Band gap and effective electron mass of crystals that contain fluorine

The band gap and effective electron mass given here for 8 crystals that contain fluorine are calculated values (r2SCAN+rVV10, the unnamed code).

| crystal | band gap (eV) | electron mass (mₑ) |
|---|---|---|
| RbKAl2F8 (Cmmm) | 8.171 | 0.51 |
| SrZnF4 (Cmc2_1) | 5.096 | 0.54 |
| CsLiZnF4 (P4/mmm) | 4.609 | 0.55 |
| CsF (rock salt) | 6.086 | 0.59 |
| HfTl4SnF12 (P-3m1) | 4.833 | 0.66 |
| ZnPb2F6 (I4/mmm) | 4.023 | 0.78 |
| Lu2Cl3F3 (P-6m2) | 4.957 | 0.99 |
| Sc2Cl3F3 (P-6m2) | 2.451 | 1.53 |

In general, the band gap is smaller where the effective electron mass is larger. Although the effective electron mass of Lu2Cl3F3 (0.99 mₑ) is larger than that of CsLiZnF4 (0.55 mₑ), the band gap of Lu2Cl3F3 (4.957 eV) is larger than that of CsLiZnF4 (4.609 eV).